### Computed values for crystals of space group R-3m that contain copper: Fermi velocity and mean nearest-neighbour distance

For 13 crystals of space group R-3m that contain copper, we collect here the Fermi velocity and mean nearest-neighbour distance as calculated with PBEsol using VASP.

| crystal | mean Fermi velocity (×10⁵ m/s) | mean nearest-neighbour distance (Å) |
|---|---|---|
| TiCuO2 | 3.0 | 1.900 |
| Cu2PSe | 7.3 | 2.418 |
| Cu2PI | 6.5 | 2.492 |
| MgCu3 | 9.9 | 2.557 |
| LiCu | 8.9 | 2.567 |
| AlCu2Pt | 6.3 | 2.569 |
| CuSbS2 | 4.8 | 2.577 |
| NiCuTe2 | 6.5 | 2.628 |
| CuMo | 5.9 | 2.643 |
| CuAuBr2 | 3.2 | 2.674 |
| CuBiSe2 | 4.8 | 2.716 |
| NbCu | 5.4 | 2.722 |
| CuBiTe2 | 7.0 | 2.874 |

The mean nearest-neighbour distance spans from 1.900 Å for TiCuO2 up to 2.874 Å for CuBiTe2. The mean nearest-neighbour distance does not follow the Fermi velocity in any clear way across this set.